## Results for films that contain bismuth: mean nearest-neighbour distance and surface energy

Listed below are the mean nearest-neighbour distance and surface energy of 13 films that contain bismuth. The numbers come from calculations with PET-MAD-S 1.6+D3(BJ) as the method and UPET as the code.

```
crystal           crystal structure    film  mean nearest-neighbour distance (Å)  surface energy (J/m²)
SrMg2Bi2(11-20)               P-3m1   9.6 Å                                2.976                   0.73
BiSb(11-20)                     R3m   6.6 Å                                2.862                   0.72
Bi2SeO2(101)                 I4/mmm   7.4 Å                                2.306                   0.66
BaSrBi(100)                    Imm2   5.1 Å                                3.418                   0.41
SrBi2O6(11-20)                P-31m   8.4 Å                                2.107                   1.24
NaBiS2(010)                    Fdd2   8.7 Å                                2.653                   0.45
Ga2BiSb(110)                  I-42d   8.9 Å                                2.667                   0.60
KBiS2(11-20)                   R-3m  12.3 Å                                2.742                   0.50
Na6BiSb(11-20)                P-6m2  13.4 Å                                3.056                   0.53
BiVO4(001)                   I4_1/a   5.8 Å                                1.809                   0.57
AlBiO3(001)                    C2/m  13.5 Å                                1.968                   0.64
AlGa3Bi2As2(010)                 Cm   6.5 Å                                2.518                   0.63
NbVBi2O8(100)                 I-4m2   3.7 Å                                1.850                   0.56
```

In the mean nearest-neighbour distance column, the top value is found for BaSrBi(100) and the bottom value for BiVO4(001), 3.418 Å and 1.809 Å respectively. The surface energy and the mean nearest-neighbour distance show no clear relation in this table.